We calculated band gaps for 11 crystals of space group R3m that contain oxygen with LDA, using FLEUR, and put the results in the table below. All structures had already been relaxed with PBE before these calculations. Just to be clear, the mean atomic mass comes from the formula, not from the calculations. Keep in mind that LDA tends to give band gaps that are smaller than the measured values.

```
crystal    mean atomic mass (u)  band gap (eV)
ZrTiPb2O6                 64.95          2.617
HfTiPb2O6                 73.68          2.570
BaTiO3                    46.64          2.532
NaNbO3                    32.78          2.355
SrMgSO                    40.00          2.070
CaSnO2                    47.70          1.790
Cu3AuSO                   72.61          1.124
SnPbO2                    89.48          1.041
Cu3AgSO                   57.76          1.002
LiAgO                     43.60          0.000
MgHg4O5                   90.67          0.000
```

If you try to line up mean atomic mass against band gap here, no pattern really shows up. If you split off the 3 crystals that contain titanium, their average band gap is 2.573 eV, compared with 1.173 eV for the others. The mean atomic mass of HfTiPb2O6 is 73.68 u, that of Cu3AuSO is 72.61 u, so hardly any difference. Their band gap, though, is 2.570 eV versus 1.124 eV.